We calculated the shear modulus, bulk modulus, volume per atom and Poisson's ratio for 9 crystals that contain carbon using PET-OMat-S in UPET, and the results are gathered in the table.

| crystal | shear modulus (GPa) | bulk modulus (GPa) | volume per atom (Å³) | Poisson's ratio |
|---|---|---|---|---|
| Hf5NbC3 (P31m) | 52.5 | 145.45 | 16.144 | 0.3390 |
| Nb2C (CdI2 type) | 83.3 | 211.25 | 14.305 | 0.3258 |
| Mn4BC (P4/mcc) | 101.2 | 247.69 | 8.706 | 0.3201 |
| Cd2Fe3Co3C2 (P4mm) | 79.9 | 174.92 | 11.443 | 0.3018 |
| Si10GeSn8C (P1) | 33.7 | 60.72 | 24.623 | 0.2656 |
| Hf4CN3 (C2/m) | 151.0 | 249.51 | 11.896 | 0.2482 |
| NbW3C2N2 (Pmm2) | 234.8 | 350.37 | 10.682 | 0.2261 |
| Ti3CN2 (Cmcm) | 180.6 | 251.77 | 9.800 | 0.2105 |
| Si5SnPbC5 (P3) | 102.2 | 141.45 | 13.605 | 0.2088 |

At 0.3390, Hf5NbC3 tops the table in Poisson's ratio, while Si5SnPbC5 sits at the bottom with 0.2088. By and large, the Poisson's ratio and the shear modulus move in opposite directions here: where the Poisson's ratio is higher, the shear modulus is usually lower. Compare Nb2C with Si10GeSn8C. The Poisson's ratio is 0.3258 for Nb2C and 0.2656 for Si10GeSn8C, so Nb2C has the higher Poisson's ratio. Even so, its shear modulus is higher: 83.3 GPa against 33.7 GPa. A mean Poisson's ratio of 0.2283 is found for the 3 crystals that contain nitrogen, against 0.2935 for the remaining ones.